## A table of minimum optical phonon frequency, volume per atom and maximum zone-centre phonon frequency without LO shift for crystals that contain gallium

For 11 crystals that contain gallium, the minimum optical phonon frequency, volume per atom and maximum zone-centre phonon frequency without LO shift were computed with PBEsol. The program used was VASP 6.6.1. The table summarises the results. The mean atomic mass is included for comparison. It is fixed by the formula and is not a computed result.

```
crystal     structure  mean atomic mass (u)  min. optical phonon at Γ (cm⁻¹)  volume per atom (Å³)  max. phonon at Γ, no LO shift (cm⁻¹)
GaAu3      Cu3Au type                 165.2                             42.9                 16.73                                   141
Ga2In3Sb5          C2                 109.3                             51.2                 32.08                                   202
TaGa2          P6/mmm                 106.8                             84.5                 15.69                                   212
Ga4BiP3         P-43m                  72.6                             60.8                 22.59                                   324
AlGaSe3           R32                  66.7                             70.1                 20.84                                   308
LiGa2Rh       Heusler                  62.3                            165.3                 13.43                                   396
GaAl3As4         Amm2                  56.3                             62.3                 22.87                                   376
Y2AlGaN4          I-4                  41.3                            173.7                 12.76                                   659
Y2GaBN4          P3m1                  39.3                           -341.4                 13.47                                  1129
Al2GaPN2         P3m1                  30.4                            107.6                 13.61                                   701
Al3GaO6            R3                  24.7                            213.6                  8.84                                   718
```

Among these crystals, the volume per atom is largest for Ga2In3Sb5 and smallest for Al3GaO6, with values of 32.08 Å³ and 8.84 Å³ respectively. When we compare maximum zone-centre phonon frequency without LO shift and volume per atom, we find that they tend to move in opposite directions: a higher maximum zone-centre phonon frequency without LO shift mostly goes with a smaller volume per atom. The tendency does not hold for every pair. Compare GaAl3As4 and GaAu3: GaAl3As4 has the higher maximum zone-centre phonon frequency without LO shift (376 cm⁻¹ against 141 cm⁻¹), while its volume per atom is larger (22.87 Å³ against 16.73 Å³). The 3 crystals that contain nitrogen have a mean volume per atom of 13.28 Å³, while the others have a mean of 19.13 Å³.

In the table of phonon frequencies, a negative value should be read as an imaginary frequency. Such a frequency indicates that the structure is not stable in this form.